I ran SevenNet-0 calculations in SevenNet for 15 crystals of space group P2/m and collected their shear modulus and formation energy in the table below.

| crystal | shear modulus (GPa) | formation energy (eV/atom) |
|---|---|---|
| Ni3Cu5 | 45.27 | 0.03 |
| Mg3HgO4 | 45.83 | −1.99 |
| Mg3ZnCdO5 | 60.76 | −2.07 |
| AlGaCu2O4 | 57.46 | −1.73 |
| Mg3ZnO4 | 82.43 | −2.39 |
| Ni3Ag3Au2Sn4 | 10.23 | −0.07 |
| Ca3CdCu2O6 | 46.48 | −1.77 |
| Al5Co2Ru3 | 63.52 | −0.68 |
| Cu3AuSn4 | 16.43 | −0.07 |
| EuScMn4P4 | 49.90 | −0.77 |
| Hf4TaNb3Re4 | 24.61 | −0.20 |
| Al3Co2CuRu2 | 60.23 | −0.39 |
| TaNb3O8 | 67.10 | −2.51 |
| TiIr3O8 | 67.68 | −1.33 |
| Mg3CdO4 | 68.05 | −2.24 |

Mg3ZnO4 has the highest shear modulus in the table, 82.43 GPa, and Ni3Ag3Au2Sn4 has the lowest shear modulus, 10.23 GPa. As a rule in this table, a higher shear modulus goes together with a lower formation energy. Al5Co2Ru3 and Mg3HgO4 go against this. Al5Co2Ru3 has the higher shear modulus of the two, 63.52 GPa compared with 45.83 GPa, but its formation energy, −0.68 eV/atom, is higher than the −1.99 eV/atom of Mg3HgO4.